**Band gaps of crystals that contain tellurium**

We calculated the band gaps of 7 crystals that contain tellurium with TASK in GPAW, and the results are listed below. The crystal structures had been relaxed beforehand with r2SCAN. Keep in mind that the mean atomic mass column is taken from the formula, not from the calculations.

| crystal | mean atomic mass (u) | band gap (eV) |
|---|---|---|
| Rb2Te (antifluorite) | 99.5 | 4.40 |
| Cd4Te3Se (P-4m2) | 113.9 | 1.81 |
| Sr3Te2Se (P-6m2) | 99.5 | 3.38 |
| MgTe (wurtzite) | 76.0 | 4.88 |
| SnPb5TeSe5 (P3m1) | 139.8 | 1.12 |
| CdTe (zinc blende) | 120.0 | 1.91 |
| CsBiTe2 (R-3m) | 149.3 | 1.85 |

- Of all the crystals in the table, MgTe has the largest band gap at 4.88 eV, while SnPb5TeSe5 has the smallest band gap at 1.12 eV.
- The band gap and the mean atomic mass mostly pull in opposite directions here: a larger band gap usually comes with a lower mean atomic mass.
- Not all crystals follow this pattern. The band gap is larger for CdTe (1.91 eV) than for Cd4Te3Se (1.81 eV), whereas the mean atomic mass of CdTe (120.0 u) is higher than that of Cd4Te3Se (113.9 u).